The table below gives the Poisson's ratio, mean nearest-neighbour distance and Debye temperature of 6 crystals that contain selenium, calculated with vdW-DF-cx in SIESTA 5.4.2.

| crystal | Poisson's ratio | mean nearest-neighbour distance (Å) | elastic Debye temperature (K) |
|---|---|---|---|
| Cd4Te3Se (P-43m) | 0.3936 | 2.7161 | 144 |
| CdHgSeS (P3m1) | 0.4078 | 2.5602 | 155 |
| AlHgSbSe (R3m) | 0.3258 | 2.5736 | 199 |
| Zn4Te3Se (P-43m) | 0.3148 | 2.5693 | 230 |
| Sn2SeS (R-3m) | 0.2588 | 2.9451 | 265 |
| Ca2SeS (P4/mmm) | 0.2187 | 2.8950 | 392 |

If we sort the table by mean nearest-neighbour distance, Sn2SeS comes out on top with 2.9451 Å and CdHgSeS at the bottom with 2.5602 Å. Here mean nearest-neighbour distance and Poisson's ratio tend to go in opposite directions: where the mean nearest-neighbour distance is larger, the Poisson's ratio is mostly lower. A counterexample is Cd4Te3Se, which has a larger mean nearest-neighbour distance than Zn4Te3Se (2.7161 Å against 2.5693 Å) and still a Poisson's ratio that is higher (0.3936 against 0.3148). The mean nearest-neighbour distance hardly differs between CdHgSeS (2.5602 Å) and AlHgSbSe (2.5736 Å). The Poisson's ratio, on the other hand, does: 0.4078 against 0.3258.